### A table of band gaps for crystals that contain zirconium

VASP 6.6.1 calculations at the PW91 level supplied the band gaps of the 8 crystals that contain zirconium collected here. All geometries had first been relaxed with PBEsol, a different method from the one used here. The mean atomic mass is not a calculated result. It follows directly from the chemical formula.

```
crystal          band gap (eV)  mean atomic mass (u)
ZrHf3N4 (Cmmm)           0.000                    85
ZrPtSi (Pnma)            0.000                   105
ZrVSe4 (P4/mmm)          0.000                    76
ZrHfSe4 (P-4m2)          0.260                    98
Zr4SO7 (Pmm2)            1.746                    42
ZrTiO4 (Pmma)            2.032                    34
ZrSiO4 (P2_1)            2.464                    31
Y2ZrHfO7 (Cm)            4.525                    51
```

- A higher mean atomic mass generally goes with a smaller band gap here, although individual crystals may not follow it.
- The rule does not hold for every pair. ZrHfSe4 has a higher mean atomic mass than ZrVSe4 (98 u against 76 u), yet a larger band gap (0.260 eV against 0.000 eV).
- Y2ZrHfO7 and ZrTiO4 also go against the trend: Y2ZrHfO7 has the higher mean atomic mass, 51 u against 34 u, yet its band gap is larger than that of ZrTiO4, 4.525 eV against 2.032 eV.
- A mean band gap of 2.692 eV for the 4 crystals that contain oxygen stands against 0.065 eV for all the others.

Measured band gaps are usually larger than those calculated with PW91.